### Calculated band gap, effective hole mass and effective electron mass of crystals that contain arsenic

This table collects calculated band gap, effective hole mass and effective electron mass for 7 crystals that contain arsenic, obtained with r2SCAN+D3(BJ) as implemented in GPAW 26.7.0. The crystal structures were relaxed with PBEsol before these calculations. The column of mean atomic mass derives from the chemical formula rather than from the calculations.

```
crystal	structure	band gap (eV)	mean atomic mass (u)	hole mass (mₑ)	electron mass (mₑ)
AlGaInAs3	P3m1	0.65	72.7	0.141	0.06
Al2Ga3In3As8	Pm	0.74	75.4	0.150	0.07
Ga6SbAs3P2	Cm	0.73	68.9	0.157	0.09
Al2InAs3	I-4m2	1.61	65.6	0.209	0.10
Al2SbAs	P3m1	0.78	62.7	0.266	0.14
AlGa3Sb2As2	Pmm2	0.48	78.7	0.109	0.14
Al3AsP2	P3m1	1.68	36.3	0.335	0.32
```

In general, a higher mean atomic mass goes with a smaller effective hole mass in this table, though not in every case. This does not hold for Al2Ga3In3As8 and AlGaInAs3. The mean atomic mass of Al2Ga3In3As8 is higher (75.4 u against 72.7 u), while its effective hole mass is larger (0.150 mₑ against 0.141 mₑ).